Data brief: distance to the site's neighbours, maximum atomic spin moment and density of states near the Fermi level of point defects in crystals that contain iron

Below are 20 point defects in crystals that contain iron with their distance to the site's neighbours, maximum atomic spin moment and density of states near the Fermi level. All values were calculated with PBEsol using VASP.

| crystal | crystal structure | defect | mean distance to neighbours (Å) | max. spin moment of an atom (μB) | DOS within 0.4 eV of the Fermi level (states/eV per atom) |
|---|---|---|---|---|---|
| MnFeCo3Ni3 | P4mm | 8.33% Pd | 2.52 | 2.694 | 1.241 |
| FeNi5Pt2 | P4/mmm | 20% Pd | 2.63 | 2.918 | 1.217 |
| FeNi6Pt | P4/mmm | Al-doped, cell of 32 atoms | 2.51 | 2.835 | 1.131 |
| Fe | bcc | 12.5% Mn | 2.41 | 2.073 | 1.089 |
| Fe2Ni9Pt | P4/mmm | 5.56% Cu | 2.49 | 2.818 | 1.066 |
| Fe4Co2NiPd | P4mm | 12.5% Ru | 2.58 | 2.814 | 1.026 |
| Fe2N | P-31m | 5.56% Al | 1.98 | 1.665 | 1.016 |
| FeNi2 | I4/mmm | 11.1% Co | 2.46 | 2.601 | 1.006 |
| AlFe3 | Fm-3m | Si-doped, cell of 32 atoms | 2.39 | 2.380 | 0.960 |
| FeCo2Ni | P4/mmm | 12.5% Au | 2.55 | 2.619 | 0.959 |
| FeCo2B | Pnma | 25% Mn | 2.12 | 2.624 | 0.943 |
| Fe2Co3Ni3 | P-4m2 | 16.7% Li | 2.47 | 2.678 | 0.916 |
| Fe3N | P6_322 | C-doped, cell of 24 atoms | 1.89 | 1.962 | 0.911 |
| Fe6CoPt | P4/mmm | 8.33% Mn | 2.54 | 2.651 | 0.887 |
| MnFe2Ni9 | P4/mmm | 5.56% Co | 2.47 | 3.145 | 0.865 |
| CsFe2SiAs | I4mm | Ba-doped, cell of 25 atoms | 3.57 | 1.413 | 0.837 |
| Fe2CuO4 | spinel | Na-doped, cell of 28 atoms | 2.08 | 1.345 | 0.785 |
| MnFe2Si | Heusler | Mg-doped, cell of 32 atoms | 2.46 | 2.533 | 0.732 |
| AlFeCo2 | Heusler | Ga-doped, cell of 32 atoms | 2.46 | 2.707 | 0.450 |
| Sr3Fe2Cl2O5 | I4/mmm | 25% Te | 3.17 | 3.045 | 0.347 |

No clear link between the density of states near the Fermi level and the maximum atomic spin moment appears in these data.